### Crystals that contain selenium: effective hole mass, volume per atom and band gap

Here 10 crystals that contain selenium appear with their effective hole mass, volume per atom and band gap, each computed with r2SCAN using the unnamed plane-wave code.

```
crystal             hole mass (mₑ)  volume per atom (Å³)  band gap (eV)
ZnCd4Te4Se (I-4m2)           0.221                  32.5            1.1
MgGa2Te3Se (P1)              0.371                  30.9            2.0
Sc2Ge2Te4Se (Cm)             0.166                  28.5            0.7
Al4HgAs4Se (R3m)             0.322                  23.9            1.5
Zn3Hg2SeS4 (I-4m2)           0.280                  22.5            0.7
AlGaIn2Se4S2 (P1)            0.596                  22.2            0.5
Li2ZnSiSe2S2 (C2)            1.145                  20.7            2.7
Mg6Se5S (C2/m)               0.425                  20.0            2.6
YBi3Se2O4 (Amm2)             0.547                  18.3            1.8
ScBiSeO2 (Cmcm)              0.500                  17.0            1.3
```

Crystals with a larger effective hole mass mostly have a smaller volume per atom. Li2ZnSiSe2S2 breaks the pattern relative to ScBiSeO2. Its effective hole mass is larger (1.145 mₑ against 0.500 mₑ), and still its volume per atom is larger (20.7 Å³ against 17.0 Å³). The mean effective hole mass is 0.253 mₑ for the 3 crystals that contain tellurium and 0.545 mₑ for all others. The effective hole mass ranges from 0.166 mₑ for Sc2Ge2Te4Se to 1.145 mₑ for Li2ZnSiSe2S2.